### Computed formation energy, Debye temperature, minimum optical phonon frequency and Young's modulus for crystals that contain vanadium

Values for formation energy, Debye temperature, minimum optical phonon frequency and Young's modulus of 9 crystals that contain vanadium come from PBEsol calculations run in the unnamed plane-wave code.

| crystal | structure | formation energy (eV/atom) | elastic Debye temperature (K) | min. optical phonon at Γ (cm⁻¹) | Young's modulus (GPa) |
|---|---|---|---|---|---|
| MgVO3 | Cmcm | -2.5710 | 478 | 89.52 | 94.4 |
| V4W3 | I4/mmm | -0.0622 | 269 | 54.88 | 133.2 |
| VCu2 | Immm | 0.1091 | 361 | 131.23 | 137.5 |
| HfVMo2 | P2/m | 0.0454 | 304 | 125.02 | 156.1 |
| V3Pd2 | I4/mmm | -0.2203 | 370 | 102.64 | 168.8 |
| Nb2V3Mo | R-3m | -0.0777 | 387 | 174.12 | 175.8 |
| TaVMoC2 | R3m | -0.4414 | 556 | 113.13 | 374.9 |
| TiTa2VC4 | P4/mmm | -0.7092 | 717 | 152.08 | 558.7 |
| VWCN | P3m1 | -0.6868 | 756 | 249.50 | 652.5 |

The formation energy and the Debye temperature tend to move in opposite directions: higher formation energy, lower Debye temperature. One exception is VCu2. Its formation energy is higher than that of V4W3 (0.1091 eV/atom vs -0.0622 eV/atom), but its Debye temperature is higher (361 K vs 269 K). For the 3 entries that contain carbon, the Debye temperature averages 676 K. The remaining ones average 362 K.